Here we collect 9 films that contain tin and their electron affinity, band gap and ionisation energy. Every value was calculated with PBE+D3(BJ), using GPAW. These calculations start from structures that had already been relaxed with PBE.

```
crystal,crystal structure,film,electron affinity (eV),band gap (eV),ionisation energy (eV)
GeSnO4(010),P2_12_12,5.1 Å,6.460,0.74,7.2
SnO2(001),rutile,9.7 Å,5.966,0.28,6.3
SnSiO4(010),Cmmm,13.0 Å,5.865,1.29,7.2
SnSe2(110),I-42d,22.3 Å,5.051,1.07,6.1
MgSnAs2(11-20),–,"9 Å, As at the surface",4.522,0.56,5.1
Mg2Sn2BiAs3(11-20),–,"9 Å, Bi at the surface",4.350,0.35,4.7
CdSnP2(11-20),R3m,4.2 Å,4.088,1.38,5.5
CdSnTe3(11-20),R3m,8.8 Å,4.046,0.75,4.8
Ge3Sn(11-20),R3m,"4.2 Å, H-capped",3.195,1.65,4.8
```

The 3 crystals that contain oxygen have a mean ionisation energy of 6.9 eV, the others one of 5.2 eV. There is a rough trend that the ionisation energy is higher where the electron affinity is larger. The trend breaks for Mg2Sn2BiAs3(11-20) and CdSnTe3(11-20). Mg2Sn2BiAs3(11-20) has an electron affinity of 4.350 eV and CdSnTe3(11-20) one of 4.046 eV, yet the ionisation energy is 4.7 eV for Mg2Sn2BiAs3(11-20) and 4.8 eV for CdSnTe3(11-20), so lower for Mg2Sn2BiAs3(11-20).